**Lattice parameter a, band gap and density of selected crystals of space group R-3**

The table below lists lattice parameter a, band gap and density for 11 crystals of space group R-3, calculated with LAK in VASP. Not all of these crystals are necessarily makeable. The calculations don't address that, and some exist only on paper.

```
crystal,a (Å),band gap (eV),density (g/cm³)
MgSnB2O6,4.73,4.8,4.480
CaSnB2O6,4.89,4.9,4.130
Na2MgC2O6,4.91,5.3,2.804
SrSnB2O6,4.98,4.7,4.456
BaSnB2O6,5.07,4.7,4.741
MgTiO3,5.08,4.0,3.841
TiMnO3,5.17,2.1,4.522
AgSbO3,5.37,0.9,6.483
SrSnO3,5.64,3.6,5.631
Na2PtO6,5.96,1.5,5.472
TaPb2BiO6,6.18,2.4,9.550
```

The largest band gap in the table belongs to Na2MgC2O6 (5.3 eV), the smallest to AgSbO3 (0.9 eV). Crystals with a larger band gap tend to have a smaller lattice parameter a, though not without exceptions. TaPb2BiO6 goes against this: its band gap is larger than that of AgSbO3 (2.4 eV against 0.9 eV), yet its lattice parameter a is larger (6.18 Å against 5.37 Å). The 4 crystals that contain boron have a mean band gap of 4.8 eV, the rest a mean of 2.8 eV.